We calculated the net spin moments per atom of 15 crystals that contain oxygen. The method was PBEsol, and the program was FLEUR. The results are in the table. No calculation was needed for the mean atomic mass. The formula fixed it.

```
crystal,structure,net moment per atom (μB),mean atomic mass (u)
La2NiBiO6,P4/mmm,0.04,64.1
Li3Al2NiO6,C2/m,0.08,19.1
CoRuBi2O6,C2/m,0.11,67.4
TiVO4,Cmmm,0.17,27.1
Sr2HfRuO6,C2/m,0.20,55.1
Mg4CdCoO6,P-3m1,0.25,30.4
MnAlIn2O6,P-6m2,0.37,40.8
VSnO2,R-3m,0.46,50.4
Li2Cr3SeO8,R-3m,0.57,26.9
VMn3Ag2O8,R-3m,0.73,40.0
TiFe3O6,R3,1.00,31.1
MgMnO2,R-3m,1.25,27.8
MnFeO3,R3c,1.40,31.8
FeCoO2,R-3m,1.70,36.7
FeCoO2,P-3m1,1.70,36.7
```

Net spin moment per atom and mean atomic mass showed no clear relation in this table. The mean net spin moment per atom was 1.45 μB for the 4 crystals that contain iron. It was 0.38 μB for all other crystals.